Below you will find 11 crystals of space group P4/mmm that contain oxygen. Their minimum direct gaps were calculated with PBE, and CP2K 2026.2 was the program used. One detail to keep in mind is that the crystal structures were relaxed with r2SCAN before these calculations were made. Keep in mind that the mean atomic mass needs no calculation of this kind, since the formula already fixes it.

| crystal | minimum direct gap (eV) | mean atomic mass (u) |
|---|---|---|
| Ca2ZrTiO6 | 1.99 | 32 |
| SrCaTi2O6 | 2.12 | 32 |
| BaTiAl2O6 | 0.86 | 34 |
| CaHfAl2O6 | 2.96 | 37 |
| Zr3TiO8 | 1.55 | 37 |
| Sr2ScNbO6 | 0.95 | 41 |
| Sr2ZrTiO6 | 2.14 | 41 |
| Sr2HfTiO6 | 2.24 | 50 |
| Ti2SnPbO6 | 1.09 | 52 |
| KLaHf2O6 | 3.74 | 63 |
| Ba2Sn3PbO9 | 1.49 | 65 |

- Next, look at mean atomic mass against minimum direct gap. Here the values do not follow any clear pattern.
- If we average separately, the 3 crystals that contain hafnium reach a mean minimum direct gap of 2.98 eV, and the rest reach 1.52 eV.
- Looking down the column, KLaHf2O6 has the largest minimum direct gap in the table (3.74 eV), while BaTiAl2O6 has the smallest (0.86 eV).